### Crystals of 5 elements: formation energy, volume per atom and density

The table lists the formation energy, volume per atom and density of 9 crystals of 5 elements. All values were calculated with PBEsol in VASP.

```
crystal         structure  formation energy (eV/atom)  volume per atom (Å³)  density (g/cm³)
BaCaTiNbO6           Pmmm                      -3.075                  12.6              5.5
Ce4Fe2IrRuSi4       I-42m                      -0.702                  18.4              8.1
LaTiAlGeO6          F-43m                      -2.790                  11.0              5.8
HfTiNbVO8            Pmmm                      -2.950                  11.1              6.2
BaSr2Sn4PbO12      P4/mmm                      -2.096                  13.6              7.2
YSc3Ga3In2As9        P31m                      -0.536                  20.7              5.9
Na4Ag3AuTe2Se2       Fmm2                      -0.517                  22.9              6.2
MgZnCd2TeS3            Pm                      -0.753                  25.0              4.5
AlGaIn2Sb3As           Cm                      -0.116                  30.1              5.3
```

The formation energy ranges from -3.075 eV/atom for BaCaTiNbO6 to -0.116 eV/atom for AlGaIn2Sb3As. Crystals with a higher formation energy mostly have a larger volume per atom as well. LaTiAlGeO6 and BaCaTiNbO6 go against this tendency. LaTiAlGeO6 has the higher formation energy, -2.790 eV/atom against -3.075 eV/atom. Yet its volume per atom is smaller, 11.0 Å³ against 12.6 Å³.